Density, band gap, Poisson's ratio and Young's modulus for a set of crystals that contain sulfur

The density, band gap, Poisson's ratio and Young's modulus in the following table were computed in VASP 6.6.1 with AM05, for 6 crystals that contain sulfur.

```
crystal,density (g/cm³),band gap (eV),Poisson's ratio,Young's modulus (GPa)
Se3S (Im-3m),5.48,0.000,0.424,37.5
Zn2SO (P-4m2),4.86,0.582,0.338,97.0
WS3 (ReO3 type),4.66,0.000,0.314,115.1
LaS (rock salt),5.80,0.000,0.288,111.5
BeS (zinc blende),2.39,2.996,0.216,160.5
MgS (rock salt),2.68,2.776,0.215,132.1
```

- The lowest Young's modulus belongs to Se3S, at 37.5 GPa. The highest belongs to BeS, at 160.5 GPa.
- On the whole, the Poisson's ratio tends to be lower where the Young's modulus is higher.
- WS3 and LaS go against this. The Young's modulus of WS3 is higher (115.1 GPa against 111.5 GPa), but its Poisson's ratio is higher than that of LaS (0.314 against 0.288).